Calculations with PBEsol in VASP gave the minimum optical phonon frequency and volume per atom of 8 crystals of three elements. The table shows the results. Unlike the other columns, the mean atomic mass is not computed. It is fixed by the formula.

```
crystal         mean atomic mass (u)  min. optical phonon at Γ (cm⁻¹)  volume per atom (Å³)
ZnCd5S6 (P3m1)                 68.32                             24.3                  23.9
TlAsO4 (I-4)                   57.22                             28.9                  18.0
CoNiRu (P3m1)                  72.90                            123.8                  11.5
Al3InAs4 (R3m)                 61.93                             41.1                  24.2
TiWN (Pmn2_1)                  81.90                            133.9                  11.8
CsAsF6 (R-3)                   40.23                             47.3                  17.1
Sc3AlN4 (Cmmm)                 27.23                            175.9                  10.5
Ca3ZnO4 (Cmmm)                 31.20                            −31.6                  12.6
```

The volume per atom and the minimum optical phonon frequency tend to move in opposite directions. A larger volume per atom usually goes with a lower minimum optical phonon frequency. Al3InAs4 and Ca3ZnO4 break the pattern. The volume per atom is 24.2 Å³ for Al3InAs4 and 12.6 Å³ for Ca3ZnO4. The minimum optical phonon frequency is 41.1 cm⁻¹ for Al3InAs4 and −31.6 cm⁻¹ for Ca3ZnO4, so that of Al3InAs4 is higher. The minimum optical phonon frequency ranges from −31.6 cm⁻¹ for Ca3ZnO4 to 175.9 cm⁻¹ for Sc3AlN4. In the table, a negative frequency stands for an imaginary one. An imaginary frequency means the structure is not stable in this form.